Comparing crystals that contain lutetium by band gaps

None of the numbers below were measured. The band gaps of these 13 crystals that contain lutetium were calculated with PBE in Quantum ESPRESSO 7.5. Before these calculations, the structures had been relaxed with PBEsol. The average atomic mass comes from the chemical formula rather than from the calculations.

```
crystal,structure,band gap (eV),mean atomic mass (u)
LuScTa2O8,P2,4.265,59
LuAlO3,P2_1/m,3.898,50
La2LuYO6,Pm,3.651,64
Lu2YScO6,R32,3.595,58
Lu2Zr2O7,Fd-3m,2.367,59
LuNbO4,P-4m2,1.784,55
LuTlS2,R-3m,1.203,111
LuTiN2,P4/mmm,0.000,63
Lu3GaN4,Pm-3m,0.000,81
LuW6Sn6,P6/mmm,0.000,153
LuPtSn2,P4/mmm,0.000,152
LuNbMo4,F-43m,0.000,109
Lu4P2O3,P-6m2,0.000,90
```

Split the table in two. The 7 crystals that contain oxygen average 2.794 eV in band gap, the others 0.201 eV. A larger band gap mostly comes with a lower mean atomic mass. Compare LuTlS2 with LuTiN2. LuTlS2 has a larger band gap, 1.203 eV against 0.000 eV, and still its mean atomic mass, at 111 u, is higher than that of LuTiN2, at 63 u. With PBE, calculated band gaps are usually lower than the measured ones.